Calculated mean nearest-neighbour distance and band gap (method BLYP, code SIESTA 5.4.2) are tabulated for 10 crystals that contain magnesium.

```
crystal     structure  mean nearest-neighbour distance (Å)  band gap (eV)
Mg2Cd3Se5       I-4m2                                 2.67          1.177
MgZnSi2N4          Pc                                 1.85          3.393
MgTi3      Cu3Au type                                 2.96          0.000
MgTi2O5          Pmmn                                 1.88          3.010
Sr3MgO          Pm-3m                                 2.90          0.000
MgZrInIr        F-43m                                 2.92          0.550
MgZn             Pmma                                 2.84          0.000
Li2Mg            Cmcm                                 2.95          0.000
MgZrN2           P3m1                                 2.13          2.206
YMg         CsCl type                                 3.31          0.000
```

Crystals with a larger band gap tend to have a smaller mean nearest-neighbour distance. The trend does not hold for MgZrInIr compared with MgZn. With a band gap of 0.550 eV against 0.000 eV, MgZrInIr still has the larger mean nearest-neighbour distance, 2.92 Å against 2.84 Å.